## Formation energy and mean nearest-neighbour distance for a set of crystals of space group Pmm2

I calculated the formation energy and mean nearest-neighbour distance of 7 crystals of space group Pmm2 with PW91, using SIESTA 5.4.2, and collected the results in the table below. The mean atomic mass follows from the chemical formula alone, so it is not a computed result.

| crystal | formation energy (eV/atom) | mean nearest-neighbour distance (Å) | mean atomic mass (u) |
|---|---|---|---|
| KScSn2O6 | -2.0871 | 2.1085 | 42 |
| LiHf2AlO6 | -2.9535 | 1.9821 | 49 |
| LiHf2GaO6 | -2.5580 | 2.0100 | 53 |
| LiHf2InO6 | -2.6645 | 2.0258 | 57 |
| Zr3Si5Ge8 | 0.2083 | 2.4794 | 62 |
| SiGeSn2 | 0.1175 | 2.6026 | 85 |
| Ag2AuSn | -0.0483 | 2.9712 | 133 |

Of all the crystals here, Ag2AuSn has the largest mean nearest-neighbour distance (2.9712 Å) and LiHf2AlO6 the smallest mean nearest-neighbour distance (1.9821 Å). On the whole, a higher formation energy goes with a larger mean nearest-neighbour distance in this table. Against this tendency, the mean nearest-neighbour distance of Zr3Si5Ge8 (2.4794 Å) is smaller than that of Ag2AuSn (2.9712 Å), although Zr3Si5Ge8 has a higher formation energy (0.2083 eV/atom against -0.0483 eV/atom). I see a steady rise of the mean nearest-neighbour distance along LiHf2AlO6 1.9821 Å, LiHf2GaO6 2.0100 Å, LiHf2InO6 2.0258 Å, where a single element moves down a group.